Table of bulk modulus and elastic constant C33 for crystals of space group P-3m1

Using tblite with GFN1-xTB, the bulk modulus and elastic constant C33 were calculated for 14 crystals of space group P-3m1. The table shows the results.

| crystal | bulk modulus (GPa) | C33 (GPa) |
|---|---|---|
| SiC5 | 361.4 | 894 |
| Ti3CN2 | 245.5 | 403 |
| V3WC4 | 195.0 | 381 |
| Ge3C | 98.7 | 204 |
| Al3AsP2 | 87.5 | 126 |
| Si2Ge | 80.7 | 149 |
| LiW3S6 | 73.1 | 98 |
| Cu3IBr2 | 68.2 | 95 |
| W2Se3S | 56.8 | 81 |
| Ag3Br2Cl | 56.2 | 58 |
| SiSn | 55.9 | 119 |
| LiMo3S6 | 55.6 | 108 |
| Ag3IBr2 | 55.4 | 61 |
| GeSn | 54.7 | 112 |

Looking at the bulk modulus column, the highest value belongs to SiC5 (361.4 GPa) and the lowest to GeSn (54.7 GPa). A higher elastic constant C33 mostly goes with a higher bulk modulus in this table.

GeSn goes against this tendency. Its elastic constant C33 is higher than that of W2Se3S (112 GPa against 81 GPa), yet its bulk modulus, 54.7 GPa, is lower than the 56.8 GPa of W2Se3S. Grouping the crystals helps here: the 4 that contain carbon have a mean bulk modulus of 225.2 GPa, the rest a mean of 64.4 GPa.